Crystals that contain hafnium: densities of states near the Fermi level

For this part of the report, 15 crystals that contain hafnium were calculated with SCAN in VASP 6.6.1, and their densities of states near the Fermi level are given in the table. For the geometry, structures that had previously been relaxed with r2SCAN were used. The mean atomic mass followed from the formula and was therefore not one of the calculated results.

| crystal | structure | DOS within 0.2 eV of the Fermi level (states/eV per atom) | mean atomic mass (u) |
|---|---|---|---|
| Hf2Si3N5 | I4/mmm | 0.179 | 51.1 |
| HfTa2Ge6 | C222 | 0.244 | 108.5 |
| Hf3CN2 | Immm | 0.245 | 95.9 |
| Hf5CN4 | I4/m | 0.257 | 96.0 |
| ZrHf4N5 | Immm | 0.283 | 87.5 |
| Hf4NbN5 | R-3m | 0.293 | 87.7 |
| Zr4HfN5 | Immm | 0.306 | 61.3 |
| Zr4HfN5 | R-3m | 0.315 | 61.3 |
| Hf2Ru3N5 | I4/mmm | 0.346 | 73.0 |
| Hf3TiN4 | Pm-3m | 0.372 | 79.9 |
| Zr2HfTiSi4 | Pmm2 | 0.389 | 65.1 |
| Hf2NbSiC4 | P3m1 | 0.402 | 65.8 |
| Hf2N | rutile | 0.410 | 123.7 |
| HfW2 | cubic Laves | 0.429 | 182.1 |
| HfTi2NiSi4 | Pm | 0.527 | 55.7 |

The density of states near the Fermi level and the mean atomic mass did not appear to be related in any clear way. Although the density of states near the Fermi level of Hf2NbSiC4 (0.402 states/eV per atom) was very close to that of Hf2N (0.410 states/eV per atom), the mean atomic mass was clearly different: 65.8 u for Hf2NbSiC4 and 123.7 u for Hf2N. The calculations did not establish whether all of the crystals can be synthesised, and some of them are known only on paper.